Computed mean nearest-neighbour distance and work function, films with (100) faces

The table below lists the mean nearest-neighbour distance and work function of 19 films with (100) faces, which I calculated with PBE in Quantum ESPRESSO.

```
crystal          crystal structure                     film  mean nearest-neighbour distance (Å)  work function (eV)
CaN2(100)                   I4/mmm                    7.2 Å                                1.624                 2.5
Hf4N3(100)                  I4/mmm                    9.1 Å                                2.207                 2.9
ZrTaWSi2Ge(100)                  –   8 Å, Zr at the surface                                2.674                 3.1
Zr4CoAu(100)                  I422                    6.7 Å                                2.605                 3.1
TiSi(100)                     Cmmm                    3.7 Å                                2.683                 3.7
Sr2CuBr2O2(100)             I4/mmm                   10.0 Å                                2.395                 3.7
YSc4N5(100)                   C2/m                    4.7 Å                                2.031                 3.8
ScZr3Si4(100)                 Imm2                    5.7 Å                                2.563                 3.9
LaRh2As2(100)               P4/nmm                    6.5 Å                                2.589                 3.9
LaAl4(100)                  I4/mmm                    4.3 Å                                2.801                 4.1
LaAl3Au(100)                  I4mm                    4.4 Å                                2.735                 4.1
HfCoNiSi2(100)               I-4m2                    3.7 Å                                2.261                 4.4
NiPdGe(100)                 P4/nmm                    5.5 Å                                2.410                 4.6
CoNiSiGe(100)                 P2_1                    4.6 Å                                2.359                 4.6
HfNi2Si2(100)               I4/mmm                    5.6 Å                                2.348                 4.6
Ni4Si3Ge(100)                    –  10 Å, Ge at the surface                                2.313                 4.6
VO2(100)                    rutile                    4.6 Å                                1.800                 5.5
FeCl2(100)                  rutile                   11.9 Å                                2.368                 5.6
WO2(100)                    rutile                    7.5 Å                                1.954                 6.1
```

There is no clear tendency linking work function and mean nearest-neighbour distance among these entries. I get the largest mean nearest-neighbour distance for LaAl4(100), at 2.801 Å, and the smallest mean nearest-neighbour distance for CaN2(100), at 1.624 Å. For VO2(100) I get a work function of 5.5 eV and for FeCl2(100) one of 5.6 eV, so nearly the same. Their mean nearest-neighbour distances, 1.800 Å and 2.368 Å, are clearly apart.